The following table brings together 9 crystals of four elements, with elastic constant C44 and mean nearest-neighbour distance for each, as calculated with PBEsol in the program CP2K.

| crystal | C44 (GPa) | mean nearest-neighbour distance (Å) |
|---|---|---|
| Pb4TeSeS2 (P3m1) | 11 | 2.93 |
| BaSr3Sb2O (I4mm) | 21 | 2.91 |
| AlCd2AuSe4 (I-42m) | 22 | 2.51 |
| GePbTeS (R3m) | 27 | 2.88 |
| BaPd2SbP (P4mm) | 27 | 2.69 |
| GaTlAsP (R3m) | 28 | 2.45 |
| GeSnTeS (R3m) | 34 | 2.84 |
| TaNbPC (P-6m2) | 65 | 2.31 |
| Na2TaNbO6 (Fm-3m) | 82 | 2.13 |

As a rule, crystals with a higher elastic constant C44 here have a smaller mean nearest-neighbour distance, though the pattern is not without exceptions. GeSnTeS and AlCd2AuSe4 go against the tendency: GeSnTeS has the higher elastic constant C44 of the two (34 GPa against 22 GPa), while its mean nearest-neighbour distance is larger (2.84 Å against 2.51 Å). The elastic constant C44 spans a range from 11 GPa for Pb4TeSeS2 up to 82 GPa for Na2TaNbO6.